Calculated band gaps are tabulated for 14 crystals of space group I4/m. Calculations were done with HSE06 in VASP. The crystal structures had been relaxed with a different method, r2SCAN, before these calculations. Mean atomic masses are taken from the formulas, not from the calculations.

| crystal | band gap (eV) | mean atomic mass (u) |
|---|---|---|
| In2TeS4 | 2.44 | 69.35 |
| AlPt4 | 0.00 | 161.46 |
| YSc4N5 | 0.99 | 33.88 |
| HfPbO3 | 3.45 | 86.74 |
| Cd4HgO5 | 0.00 | 73.02 |
| Sr2ZrRuO6 | 0.00 | 46.35 |
| Sr2TiRuO6 | 0.00 | 42.02 |
| Al2Te5 | 1.82 | 98.85 |
| Sr2ZrSnO6 | 5.84 | 48.12 |
| Ti4CrN5 | 0.00 | 31.35 |
| Sr2HfRuO6 | 0.00 | 55.08 |
| B2Te5 | 1.29 | 94.23 |
| Sc4AlN5 | 1.31 | 27.68 |
| Sr2HfPbO6 | 3.90 | 65.69 |

No consistent trend links the band gap to the mean atomic mass across these crystals. The mean band gap is 0.00 eV for the 3 crystals that contain ruthenium and 1.91 eV for all others.